For 8 crystals that contain carbon, we calculated the volume per atom and maximum zone-centre phonon frequency without LO shift with PET-OMat-S+D3(BJ), using UPET, and collect the results here. No calculation is needed for the mean atomic mass, which the formula fixes.

\begin{tabular}{lrrrr}
\hline
crystal & structure & mean atomic mass (u) & volume per atom (Å³) & max. phonon at Γ, no LO shift (cm⁻¹) \\
\hline
H4C8N & P-1 & 8.78 & 10.0 & 3153 \\
TiSiC2 & P3m1 & 24.99 & 11.6 & 845 \\
TiSiC2 & P6\_3mc & 24.99 & 11.6 & 801 \\
LiInC & half-Heusler & 44.59 & 12.8 & 392 \\
TiC & zinc blende & 29.94 & 12.9 & 578 \\
Na4SiCS6 & C2 & 27.03 & 21.0 & 897 \\
K4PbSeC & R3m & 64.94 & 36.8 & 619 \\
K4PbTeC & R3m & 71.89 & 40.1 & 625 \\
\hline
\end{tabular}

Looking across the table, volume per atom and mean atomic mass mostly move together, a larger volume per atom usually meaning a higher mean atomic mass. Compare Na4SiCS6 and LiInC: Na4SiCS6 has the larger volume per atom, 21.0 Å³ against 12.8 Å³, yet its mean atomic mass of 27.03 u is lower than the 44.59 u found for LiInC. Taken as a group, the 3 crystals that contain titanium have a mean volume per atom of 12.0 Å³, while the others have one of 24.1 Å³. The largest volume per atom in the table belongs to K4PbTeC (40.1 Å³), the smallest to H4C8N (10.0 Å³).